Using VASP 6.6.1, the maximum atomic spin moment and density of states near the Fermi level of 8 crystals that contain molybdenum were calculated with r2SCAN+rVV10. The results are set out in the table below. All structures had first been relaxed with PBE, and the calculations were then done on them. The mean atomic mass is not a result of the calculations. It follows directly from the chemical formula.

| crystal | mean atomic mass (u) | max. spin moment of an atom (μB) | DOS within 0.2 eV of the Fermi level (states/eV per atom) |
|---|---|---|---|
| VMoSe4 (Cmmm) | 77 | 1.4 | 0.699 |
| Co6WMo (P-6m2) | 79 | 0.8 | 0.642 |
| PtMoSe4 (Cmmm) | 101 | 1.2 | 0.572 |
| FeCoMo4B4 (P4/m) | 54 | 2.3 | 0.503 |
| Ba2CoMoO6 (Fm-3m) | 53 | 2.7 | 0.476 |
| CrMoB4 (Immm) | 32 | 2.5 | 0.383 |
| CrMoB4 (P6/mmm) | 32 | 2.4 | 0.314 |
| Ba2FeMoO6 (Fm-3m) | 52 | 3.9 | 0.192 |

The maximum atomic spin moment ranges from 0.8 μB for Co6WMo to 3.9 μB for Ba2FeMoO6. By and large, the density of states near the Fermi level falls as the maximum atomic spin moment rises in this table, so that a larger maximum atomic spin moment usually means a lower density of states near the Fermi level. The tendency has exceptions. One is Ba2CoMoO6, which has a larger maximum atomic spin moment than CrMoB4 (P6/mmm) (2.7 μB against 2.4 μB) but a density of states near the Fermi level of 0.476 states/eV per atom, higher than the 0.314 states/eV per atom of CrMoB4 (P6/mmm).